Table of outward shift of the neighbours and maximum gap near the Fermi level for point defects in crystals that contain oxygen

This table contains 15 point defects in crystals that contain oxygen. Their outward shift of the neighbours and maximum gap near the Fermi level were not taken from experiment but calculated with PBEsol in the unnamed code.

```
crystal,crystal structure,defect,mean outward shift of neighbours (Å),max. gap near the Fermi level (eV)
Cd2SnO4,Pbam,"Sn vacancy, cell of 27 atoms",0.2,0.491
CdSnO3,R32,"Sn vacancy, cell of 29 atoms",0.2,0.522
InCuO2,R-3m,"O vacancy, cell of 27 atoms",-0.4,1.195
SiGeSn2O8,Cmm2,"Si-on-Ge antisite, cell of 48 atoms",-0.1,1.467
CuPbAsO4,P-1,"Cu-on-Pb antisite, cell of 28 atoms",0.0,1.809
TaNbO5,Pm,"Nb-on-Ta antisite, cell of 28 atoms",0.0,1.857
ScAlBi2O6,R3,"Al vacancy, cell of 39 atoms",0.2,2.187
SrTi2PbO6,Pmm2,"O vacancy (site 1 of 4), cell of 39 atoms",0.2,2.312
Ba3MgTaNbO9,P3m1,"O vacancy (next to 1 Mg and 1 Ta), cell of 29 atoms",0.1,2.344
HfTiO4,C2/m,"O vacancy (site 2 of 4), cell of 35 atoms",0.0,2.757
ZrHf2TiO8,I-4,"Ti vacancy, cell of 47 atoms",0.2,2.761
NbAlO4,Pnc2,"Nb-on-Al antisite, cell of 48 atoms",0.1,2.786
ZrHfSi2O8,C2/m,"Zr-on-Si antisite, cell of 36 atoms",0.3,2.818
La3YO6,P3m1,"O vacancy (site 5 of 6), cell of 39 atoms",0.1,2.875
Li6PBrO5,F-43m,"P vacancy, cell of 51 atoms",-0.1,3.847
```

The largest maximum gap near the Fermi level in the table is found for the P vacancy in Li6PBrO5 (3.847 eV), the smallest for the Sn vacancy in Cd2SnO4 (0.491 eV). The outward shift of the neighbours and the maximum gap near the Fermi level appear to be unrelated for the crystals listed here. The average maximum gap near the Fermi level differs between the 3 crystals that contain tin (0.827 eV) and the rest of the table (2.462 eV).